The table lists the density of states near the Fermi level and work function of 12 films with (111) faces, all calculated with PBE in GPAW 26.7.0.

| crystal | crystal structure | film | DOS within 0.2 eV of the Fermi level (states/eV per atom) | work function (eV) |
|---|---|---|---|---|
| Au(111) | fcc | 14.4 Å | 0.3 | 5.19 |
| Ga2Au(111) | antifluorite | 14.3 Å | 0.4 | 4.20 |
| NbZn3(111) | – | 9 Å, Zn at the surface | 0.7 | 4.18 |
| Nb2Zn3Cd3(111) | – | 9 Å, Cd at the surface | 0.7 | 4.30 |
| Cs2TaCl6(111) | Fm-3m | 18.4 Å | 1.0 | 3.25 |
| MnNi3(111) | Cu3Au type | 8.2 Å | 1.1 | 4.76 |
| HfIr3(111) | Cu3Au type | 6.9 Å | 1.2 | 4.88 |
| Fe3Pt(111) | – | 9 Å, Fe at the surface | 1.2 | 4.83 |
| Co5Ni2(111) | – | 14 Å, Ni at the surface | 1.2 | 4.89 |
| Tl2WCl6(111) | Fm-3m | 11.6 Å | 1.3 | 4.49 |
| Nb(111) | bcc | 8.6 Å | 1.3 | 3.75 |
| Ni(111) | fcc | 4.1 Å | 1.9 | 5.04 |

No clear link between the density of states near the Fermi level and the work function appears among these crystals. Among these crystals, Ni(111) has the highest density of states near the Fermi level, at 1.9 states/eV per atom, while Au(111) has the lowest, at 0.3 states/eV per atom. Averaged over the 3 crystals that contain nickel, the density of states near the Fermi level comes to 1.4 states/eV per atom. For the others the mean is 0.9 states/eV per atom.